The table below lists the band gap and surface energy of 14 films with (11-20) faces. All values were calculated with PBEsol in GPAW with local orbitals.

| crystal | crystal structure | film | band gap (eV) | surface energy (J/m²) |
|---|---|---|---|---|
| Cd2HgTe2Se(11-20) | P3m1 | 6.8 Å | 1.236 | 0.32 |
| AuSnBi(11-20) | P3m1 | 10.5 Å | 0.000 | 0.69 |
| AlInSbAs(11-20) | P3m1 | 6.5 Å | 0.699 | 0.58 |
| AsP(11-20) | R3m | 10.9 Å | 0.000 | 0.84 |
| PdBi(11-20) | NiAs type | 10.7 Å | 0.000 | 0.93 |
| AlGa3Sb4(11-20) | P3m1 | 8.6 Å | 0.970 | 0.52 |
| AgAu2(11-20) | P-3m1 | 7.2 Å | 0.000 | 1.42 |
| LiCuBrCl(11-20) | P3m1 | 15.5 Å | 1.575 | 0.05 |
| ScAlO3(11-20) | R3c | 10.1 Å | 3.816 | 1.73 |
| ZnS(11-20) | wurtzite | 3.8 Å | 3.365 | 0.51 |
| ZnHgS2(11-20) | P3m1 | 3.9 Å | 2.347 | 0.32 |
| AlCuO2(11-20) | P6_3/mmc | 5.7 Å | 1.591 | 1.63 |
| Si3GeC2(11-20) | P3m1 | 6.5 Å | 0.000 | 1.03 |
| InAlSb2(11-20) | P3m1 | 8.9 Å | 1.040 | 0.47 |

The surface energy ranges from 0.05 J/m² for LiCuBrCl(11-20) to 1.73 J/m² for ScAlO3(11-20). In this table, band gap and surface energy are not related in any clear way. LiCuBrCl(11-20) and AlCuO2(11-20) have nearly the same band gap, 1.575 eV and 1.591 eV, but clearly different values of surface energy: 0.05 J/m² for LiCuBrCl(11-20) and 1.63 J/m² for AlCuO2(11-20).